For each of 9 point defects in crystals that contain germanium, the table shows the distance to the site's neighbours and density of states near the Fermi level. These are calculated values (PBE, GPAW 26.7.0).

```
crystal,crystal structure,defect,mean distance to neighbours (Å),DOS within 0.4 eV of the Fermi level (states/eV per atom)
Zr2SiGe,P2_1/m,25% Nb,2.780,0.399
Si3Ge5C2,Cm,10% Sb,2.624,0.130
SiGe4C5,Cm,"Al-doped, cell of 30 atoms",2.013,0.070
Ge2SnPb,P-4m2,25% P,2.701,0.293
GeSn,zinc blende,25% In,2.668,0.324
WSiGe,Amm2,25% Mn,2.653,0.295
Pt3IrSi3Ge,Pm,16.7% Ga,2.729,0.292
YAl2Ge2,P-3m1,"Bi-doped, cell of 30 atoms",2.814,0.323
Al2GeI2,–,"P-doped, sheet, cell of 35 atoms",2.549,0.216
```

On the whole, the distance to the site's neighbours and the density of states near the Fermi level rise together, though not in every case. Pt3IrSi3Ge with 16.7% Ga and GeSn with 25% In go against this. Pt3IrSi3Ge with 16.7% Ga has the larger distance to the site's neighbours (2.729 Å against 2.668 Å), yet its density of states near the Fermi level is lower (0.292 states/eV per atom against 0.324 states/eV per atom). The distance to the site's neighbours of Si3Ge5C2 with 10% Sb (2.624 Å) is close to that of WSiGe with 25% Mn (2.653 Å). Their density of states near the Fermi level, however, differs clearly, at 0.130 states/eV per atom against 0.295 states/eV per atom.